The following table summarises calculated Poisson's ratio, volume per atom and lattice parameter c for 7 crystals of the CdI2 type, obtained with SevenNet-0 in SevenNet.

```
crystal  Poisson's ratio  volume per atom (Å³)  c (Å)
CoAg2              0.378                 15.52  6.975
Co2Rh              0.356                 11.97  6.117
Co2Ni              0.325                 10.88  6.104
Al2Co              0.419                 13.67  5.904
Ag2F               0.402                 15.60  5.795
Li2F               0.376                 12.92  5.228
Nb2C               0.370                 14.32  4.972
```

At 0.419, the Poisson's ratio of Al2Co is highest among these crystals, and at 0.325, that of Co2Ni is lowest. Sorting the crystals by volume per atom reveals a general tendency for the Poisson's ratio to be higher where the volume per atom is larger. A counterexample is provided by CoAg2, whose volume per atom of 15.52 Å³ is larger than the 13.67 Å³ of Al2Co, while its Poisson's ratio of 0.378 is lower than that of Al2Co, which is 0.419.